## A look at point defects in crystals that contain molybdenum through their change in volume per atom and density of states near the Fermi level

What follows is a table of 9 point defects in crystals that contain molybdenum. For each, the change in volume per atom and density of states near the Fermi level come from calculations with PBEsol, carried out in the unnamed code.

```
crystal,crystal structure,defect,change in volume (%),DOS within 0.4 eV of the Fermi level (states/eV per atom)
TiNb2Mo3,P4/mmm,"Cr-doped, cell of 24 atoms",-1.5,1.0
ZrMo2,I4_1/amd,"Nb-doped, −0.8% biaxial strain in the (001) plane, cell of 24 atoms",-0.5,0.6
Ta2NbWMo2,Cmm2,"Hf-doped, cell of 24 atoms",0.6,0.7
Mo5Si3,I4/mcm,10% V,-1.3,0.6
MoB4,Immm,"Zn-doped, cell of 25 atoms",3.7,0.1
WMo3N4,Cm,"Sn-doped, cell of 32 atoms",1.9,0.4
Zr2Mo2SiC3,P6_3mc,8.33% Sc,-0.3,0.4
Nb2AlMo2C3,P6_3/mmc,16.7% Cd,0.6,0.4
MoN,P6_3mc,"Sc-doped, cell of 32 atoms",0.4,0.5
```

As a rule of thumb, the change in volume per atom runs against the density of states near the Fermi level here. A crystal whose density of states near the Fermi level is higher mostly has a change in volume per atom that is smaller. Compare Hf-doped Ta2NbWMo2 and Zr2Mo2SiC3 with 8.33% Sc: the density of states near the Fermi level is higher for Hf-doped Ta2NbWMo2 (0.7 states/eV per atom, against 0.4 states/eV per atom), while the change in volume per atom is larger (0.6 %, against -0.3 %). The 3 crystals that contain niobium have a mean density of states near the Fermi level of 0.7 states/eV per atom, while the rest average 0.4 states/eV per atom.